Calculated elastic constant C33 and elastic constant C11 for crystals of space group I4/mmm

I ran PET-OMAD-S calculations in UPET for 7 crystals of space group I4/mmm, and the table gives the resulting elastic constant C33 and elastic constant C11.

```
crystal,C33 (GPa),C11 (GPa)
K5Ca2Bi3,26,29
Mg,37,32
CaC2,256,110
BaZn2Si2,116,111
Ta8W,223,216
ScZr2C3,424,359
Ti2NbN3,581,444
```

Of all the crystals in the table, Ti2NbN3 came out with the highest elastic constant C33, 581 GPa, while K5Ca2Bi3 came out with the lowest elastic constant C33, 26 GPa. Crystals with a higher elastic constant C33 mostly had a higher elastic constant C11 as well. CaC2 and BaZn2Si2 did not fit this. The elastic constant C33 of CaC2 was higher (256 GPa against 116 GPa), but its elastic constant C11 was lower, 110 GPa against 111 GPa.